**Computed formation energy and band gap for crystals that contain gallium**

For 13 crystals that contain gallium we calculated the formation energy and band gap with PBE, using CP2K 2026.2. The results are collected in the table below. The mean atomic mass in the table is not a calculated result. It follows directly from the formula.

```
crystal,structure,mean atomic mass (u),formation energy (eV/atom),band gap (eV)
GaInNi2Cu2,P-6m2,71.50,-0.0271,0.00
GaIn2Sb3,C222_1,110.77,-0.1230,0.00
AlGa3Bi2As2,Cm,100.49,-0.1327,0.00
Ga2In4As5P,Cm,83.69,-0.2685,0.00
AlGa2In4As7,C2,82.15,-0.2997,0.00
Ga8As7P,Pm,69.58,-0.3477,0.25
GaIn2BiSe6,R3,98.22,-0.3985,0.66
Al4GaIn2P7,Imm2,44.58,-0.4976,1.40
Y4AlGaSb6,Pm,98.57,-0.5740,0.00
Al2GaInN4,I-4,36.82,-0.7815,2.01
ScGa2InO6,R3,39.52,-2.1060,2.52
ScAl2GaO6,R3,26.46,-2.7688,4.37
Y2VGaO7,Cm,37.32,-2.8535,2.85
```

Sorting by formation energy and by band gap gives broadly opposite orders, since crystals with a higher formation energy tend to have a smaller band gap. Ga8As7P and Y4AlGaSb6 go against this tendency. The formation energy of Ga8As7P (-0.3477 eV/atom) is higher than that of Y4AlGaSb6 (-0.5740 eV/atom), yet its band gap (0.25 eV) is larger than the band gap of Y4AlGaSb6 (0.00 eV). Group the rows into the 3 crystals that contain oxygen and the rest. The first group has a mean band gap of 3.25 eV, the second a mean of 0.43 eV.